Calculations with PBEsol in GPAW give the density of states near the Fermi level and net spin moment per atom of 12 films with (110) faces. The table collects the results. The crystal structures had been relaxed beforehand with PBE.

| crystal | crystal structure | film | DOS within 0.2 eV of the Fermi level (states/eV per atom) | net moment per atom (μB) |
|---|---|---|---|---|
| Mn2RuSi(110) | F-43m | 4.1 Å | 0.8 | 2.026 |
| MnFe2Co(110) | P4mm | 4.0 Å | 1.1 | 2.761 |
| FeCoB(110) | Fmmm | 5.4 Å | 0.9 | 1.075 |
| AlCoCu(110) | half-Heusler | 3.9 Å | 1.0 | 0.355 |
| Mn2CdO3(110) | – | 9 Å, Cd at the surface | 0.6 | 1.416 |
| Al2CoRh(110) | P4/mmm | 6.2 Å | 0.6 | 0.051 |
| MnO(110) | – | 9 Å, Mn at the surface | 0.6 | 2.346 |
| Mn2NiAu(110) | P4/mmm | 8.3 Å | 0.5 | 2.138 |
| CoCu2(110) | fluorite | 9.8 Å | 1.6 | 0.625 |
| HfGa2Co3(110) | – | 12 Å, Hf at the surface | 0.6 | 0.000 |
| Ni3CuPt2(110) | – | 12 Å, Cu at the surface | 1.5 | 0.466 |
| ZnFeNi2(110) | – | 8 Å, Fe at the surface | 0.7 | 0.975 |

Among these crystals, the net spin moment per atom of MnFe2Co(110) is largest, namely 2.761 μB. That of HfGa2Co3(110) is smallest, namely 0.000 μB. No clear connection between the density of states near the Fermi level and the net spin moment per atom can be seen here. On average, the net spin moment per atom is 2.137 μB for the 5 crystals that contain manganese, and 0.507 μB for the rest.